# Computed values for crystals of space group P4/mmm that contain gold: density, mean nearest-neighbour distance and maximum zone-centre phonon frequency without LO shift

The table below lists the density, mean nearest-neighbour distance and maximum zone-centre phonon frequency without LO shift of 12 crystals of space group P4/mmm that contain gold, all calculated with SevenNet-l3i5 in SevenNet 0.13.0.

```
crystal    density (g/cm³)  mean nearest-neighbour distance (Å)  max. phonon at Γ, no LO shift (cm⁻¹)
AuPdSn4              8.645                                 2.86                                103.86
NiAuSn4              8.542                                 2.78                                114.09
InAuSe               7.156                                 2.84                                119.23
AgAu                14.030                                 2.93                                149.48
InAuAs2              8.968                                 2.67                                159.60
ScZnAu6             14.897                                 2.92                                181.69
InAuO               10.675                                 2.34                                188.41
Cu6AuSn             10.409                                 2.69                                207.59
Ga2FeAu             11.325                                 2.57                                240.01
Sr2LiAuO4            6.362                                 2.20                                570.74
NaSr2AuO4            6.157                                 2.23                                595.49
Mn6GaAuC2            8.609                                 2.10                                806.26
```

- As a broad tendency, the crystals with the larger mean nearest-neighbour distance are those with the lower maximum zone-centre phonon frequency without LO shift, but the tendency admits exceptions.
- Exceptions exist, and ScZnAu6 and NiAuSn4 provide one. Although ScZnAu6 has the larger mean nearest-neighbour distance of the two, 2.92 Å against 2.78 Å, its maximum zone-centre phonon frequency without LO shift of 181.69 cm⁻¹ is higher than that of NiAuSn4, 114.09 cm⁻¹.
- The same kind of exception appears when AgAu is set beside AuPdSn4. Here AgAu has the larger mean nearest-neighbour distance (2.93 Å, compared with 2.86 Å), and yet its maximum zone-centre phonon frequency without LO shift is higher (149.48 cm⁻¹, compared with 103.86 cm⁻¹).
- Averaged over the 3 crystals that contain oxygen, the maximum zone-centre phonon frequency without LO shift comes to 451.55 cm⁻¹, compared with 231.31 cm⁻¹ for the rest.
- Of all the crystals in the table, Mn6GaAuC2 has the highest maximum zone-centre phonon frequency without LO shift, 806.26 cm⁻¹, and AuPdSn4 the lowest, 103.86 cm⁻¹.